**Table of density and volume per atom for elemental crystals**

The table lists the density and volume per atom of 19 elemental crystals, as calculated with r2SCAN in VASP.

\begin{tabular}{lrr}
\hline
crystal & density (g/cm³) & volume per atom (Å³) \\
\hline
Mg (hcp) & 1.80 & 22.44 \\
Sc (fcc) & 2.96 & 25.22 \\
Ta (Pm-3m) & 14.63 & 20.54 \\
C (I4\_1/amd) & 3.56 & 5.61 \\
W (fcc) & 18.76 & 16.27 \\
Cu (diamond) & 5.81 & 18.16 \\
Si (Ia-3) & 2.55 & 18.26 \\
Ni (I4/mmm) & 9.16 & 10.64 \\
Si (hcp) & 3.39 & 13.75 \\
Co (P3\_121) & 8.59 & 11.39 \\
Ni (diamond) & 6.19 & 15.75 \\
As (hcp) & 6.54 & 19.01 \\
Ba (I4/mmm) & 3.48 & 65.45 \\
Si (I4\_1/amd) & 3.06 & 15.24 \\
Hg (C2/m) & 11.96 & 27.84 \\
N (R-3c) & 1.00 & 23.18 \\
Ba (Cmce) & 3.33 & 68.48 \\
Br (hcp) & 4.75 & 27.96 \\
Hf (bcc) & 13.43 & 22.07 \\
\hline
\end{tabular}

The volume per atom and the density show no clear relation in this table. For any crystal, the density follows from the mean atomic mass and the volume per atom: the former divided by the latter, in u per Å³, and multiplied by 1.6605 to obtain g/cm³. For Hg and Br, the volume per atom is nearly equal (27.84 Å³ and 27.96 Å³), while the density differs markedly (11.96 g/cm³ and 4.75 g/cm³). Of all crystals listed, Ba (Cmce) has the largest volume per atom (68.48 Å³), while C has the smallest (5.61 Å³).